Crystals that contain magnesium: mean nearest-neighbour distance, minimum direct gap and effective hole mass

For 11 crystals that contain magnesium, we calculated the mean nearest-neighbour distance, minimum direct gap and effective hole mass with LDA, using CP2K. The results are collected in the table below. The mean atomic mass is not a result of the calculations. It follows directly from the formula.

```
crystal,mean nearest-neighbour distance (Å),minimum direct gap (eV),hole mass (mₑ),mean atomic mass (u)
MgCd2HgSe4 (I-42m),2.59,0.5,0.14,95.70
CaMg2Sb2 (P-3m1),2.90,1.3,0.20,66.44
MgCdSeS (P3m1),2.52,1.2,0.36,61.94
Mg6Te5Se (P3m1),2.72,1.8,0.41,71.90
Mg5ZnSe6 (R3),2.50,2.1,0.43,55.06
MgSe (zinc blende),2.56,2.3,0.44,51.64
MgSe (rock salt),2.72,2.3,0.57,51.64
Mg7HgSe2S6 (Cm),2.46,1.8,0.60,45.06
KMgP (P4/nmm),2.85,1.7,0.65,31.46
MgSiO3 (Pnma),1.83,6.1,1.41,20.08
CsMgCl3 (R-3m),2.69,4.9,1.42,52.71
```

As a rule, the effective hole mass tends to be larger where the minimum direct gap is larger. Compare Mg5ZnSe6 and KMgP: Mg5ZnSe6 has a larger minimum direct gap, 2.1 eV against 1.7 eV, and still its effective hole mass of 0.43 mₑ is smaller than the 0.65 mₑ of KMgP. MgSe (zinc blende) and Mg7HgSe2S6 are another exception. MgSe (zinc blende) has the larger minimum direct gap (2.3 eV against 1.8 eV), yet its effective hole mass is smaller than that of Mg7HgSe2S6 (0.44 mₑ against 0.60 mₑ). For the 7 entries that contain selenium, the minimum direct gap averages 1.7 eV. The remaining entries average 3.5 eV. Keep in mind that a calculation like this cannot tell whether each of these crystals can be made, and some are known only on paper.